We calculated the minimum optical phonon frequency and effective hole mass of 10 crystals of space group Cmmm. The method was PBE, and the program was CP2K 2026.2. The results are in the table. The mean atomic mass in the table followed directly from each formula.

```
crystal     mean atomic mass (u)  min. optical phonon at Γ (cm⁻¹)  hole mass (mₑ)
GeTeO4                      44.0                             88.8            0.54
BaTi3Pb2O9                  56.0                           −217.6            0.63
La2ScAl3O9                  36.5                           −227.2            0.82
BaCa2Ti3O9                  33.7                           −178.0            1.16
Sr2Br2O                     70.2                            −30.7            1.47
HfSiO4                      45.1                            148.8            1.66
ZrSnO4                      45.7                             80.5            1.86
Ta2O5                       63.1                            −39.0            2.08
ScTaO4                      48.3                            −53.9            2.11
YTaO4                       55.6                           −136.7            2.30
```

The highest minimum optical phonon frequency belonged to HfSiO4. It came to 148.8 cm⁻¹. The lowest belonged to La2ScAl3O9, at −227.2 cm⁻¹. Knowing the effective hole mass did not help to predict the minimum optical phonon frequency here. The two were not clearly related.

Negative values in the phonon table were imaginary frequencies. They showed that the structure was not stable in this form.